Crystals of space group R-3c: band gaps

The following table gives the band gaps of 8 crystals of space group R-3c, as calculated with optB88-vdW in VASP 6.6.1. The crystal structures had been relaxed beforehand with PBEsol. Unlike the other columns, the mean atomic mass was derived from the formula of each crystal rather than calculated.

| crystal | band gap (eV) | mean atomic mass (u) |
|---|---|---|
| InF3 | 4.3 | 42.95 |
| Na2Br3 | 0.0 | 57.14 |
| TiHgO3 | 1.5 | 59.29 |
| TiZnO3 | 2.4 | 32.25 |
| MgTiO3 | 2.4 | 24.03 |
| Na2F3 | 0.0 | 20.59 |
| CdTiO3 | 2.1 | 41.65 |
| IrF3 | 1.2 | 62.30 |

The mean atomic mass did not follow the band gap in any recognizable way among these crystals.